Calculated electron affinity, net spin moment per atom and ionisation energy of films that contain manganese

I calculated the electron affinity, net spin moment per atom and ionisation energy of 6 films that contain manganese with PBEsol, using Quantum ESPRESSO, and collected the results in the table below.

```
crystal        crystal structure    film  electron affinity (eV)  net moment per atom (μB)  ionisation energy (eV)
MnTe(11-20)             wurtzite   4.4 Å                     4.4                       2.5                   4.780
Mn2SeS(11-20)               P3m1   4.0 Å                     4.5                       2.5                   4.762
MnF2(001)                 rutile   8.3 Å                     2.8                       1.7                   4.244
MnWO4(001)                  P2/c   5.0 Å                     4.1                       0.8                   5.790
Na2MnCl4(010)               Pbam  11.7 Å                     3.4                       0.7                   5.307
NbMnO4(100)                I-4m2   3.9 Å                     5.4                       0.7                   6.415
```

Crystals with a higher ionisation energy mostly have a smaller net spin moment per atom. Against this tendency, the net spin moment per atom of MnTe(11-20) (2.5 μB) is larger than that of MnF2(001) (1.7 μB), although MnTe(11-20) has a higher ionisation energy (4.780 eV against 4.244 eV).